UPET 0.3.1 calculations at the PET-OMat-S level gave the distance to the site's neighbours, change in volume per atom and substitution energy of 12 antimony-doped crystals that contain tin shown in the table.

```
crystal,crystal structure,defect,mean distance to neighbours (Å),change in volume (%),substitution energy (eV)
FeCu2SnS4,Fmm2,"Sb-doped, cell of 32 atoms",2.605,0.6,0.89
SiGeSnN4,P2_1/m,"Sb-doped, cell of 28 atoms",2.012,0.1,1.56
Ag4SnBi,F-43m,"Sb-doped, cell of 24 atoms",3.364,-0.6,0.18
Si5Ge5Sn2,Pm,"Sb-doped, cell of 24 atoms",2.743,2.9,0.49
MgSnO3,R-3,"Sb-doped, cell of 40 atoms",2.293,3.1,5.06
MgZnSn2O6,R3,"Sb-doped, cell of 40 atoms",2.039,-0.2,1.03
SiSn7,P-43m,"Sb-doped, cell of 32 atoms",2.950,2.3,-0.30
SiGe3Sn2N8,Pm,"Sb-doped, cell of 28 atoms",1.988,1.0,1.44
NaSnN,P6_3mc,"Sb-doped, cell of 24 atoms",2.162,0.4,0.64
Si5GeSn2,Cmm2,"Sb-doped, cell of 32 atoms",2.736,2.0,0.43
CdSnPb4Te6,P-3m1,"Sb-doped, cell of 36 atoms",3.151,0.4,0.77
Si6GeSn5,P3m1,"Sb-doped, cell of 36 atoms",2.711,0.3,0.44
```

The substitution energy is highest for Sb-doped MgSnO3 (5.06 eV) and lowest for Sb-doped SiSn7 (-0.30 eV). There is a tendency for the distance to the site's neighbours to be smaller in crystals whose substitution energy is higher.

This does not hold for Sb-doped CdSnPb4Te6 and Sb-doped Si5GeSn2: Sb-doped CdSnPb4Te6 has the higher substitution energy of the two, 0.77 eV compared with 0.43 eV, while its distance to the site's neighbours of 3.151 Å is larger than the 2.736 Å of Sb-doped Si5GeSn2. The same kind of exception occurs for Sb-doped FeCu2SnS4 and Sb-doped NaSnN. Although Sb-doped FeCu2SnS4 has the higher substitution energy of the two (0.89 eV against 0.64 eV), its distance to the site's neighbours is larger: 2.605 Å against 2.162 Å.